## Calculated density, formation energy and mean nearest-neighbour distance for crystals that contain tantalum

We calculated the density, formation energy and mean nearest-neighbour distance of 15 crystals that contain tantalum with PBEsol, using VASP 6.6.1. The results are listed below.

```
crystal               density (g/cm³)  formation energy (eV/atom)  mean nearest-neighbour distance (Å)
BaTaSe2 (P-6m2)                   7.6                       −0.72                                 2.74
Ta6SnSb (Pm-3)                   15.2                       −0.12                                 2.70
HfTaSi4 (P2/c)                    8.7                       −0.59                                 2.56
TaVSe5 (P-1)                      7.0                       −0.51                                 2.44
Ta2Nb4S15 (Cm)                    4.3                       −0.74                                 2.38
TaNbW2S7O (Cm)                    6.8                       −0.89                                 2.26
Hf6TaC4N3 (R3m)                  13.6                       −1.33                                 2.25
ScTaS2O2 (R-3m)                   6.2                       −1.79                                 2.22
TiTa3Nb4C4 (P3m1)                10.3                       −0.60                                 2.17
YTaGe2O6 (P4/mmm)                 6.1                       −1.89                                 2.15
TaSeO (Pmn2_1)                    9.2                       −1.43                                 2.13
Sr5Ta2Nb2O15 (P-3m1)              6.4                       −3.10                                 2.05
CsLiTa2O6 (R3m)                   7.5                       −2.58                                 2.03
ScTaO4 (P2_1)                     7.4                       −3.28                                 2.01
K2Li8TaNbO10 (P1)                 4.0                       −2.33                                 1.99
```

There is a tendency for the mean nearest-neighbour distance to be larger when the formation energy is higher. TaVSe5 and BaTaSe2 go against this tendency. TaVSe5 has the higher formation energy (−0.51 eV/atom against −0.72 eV/atom), yet its mean nearest-neighbour distance is smaller: 2.44 Å against 2.74 Å. Averaged over the 8 crystals that contain oxygen, the formation energy is −2.16 eV/atom. For the rest it is −0.66 eV/atom. The formation energy is highest for Ta6SnSb, at −0.12 eV/atom, and lowest for ScTaO4, at −3.28 eV/atom. Keep in mind that such calculations do not show whether a crystal can be made. Some of the crystals listed exist only on paper.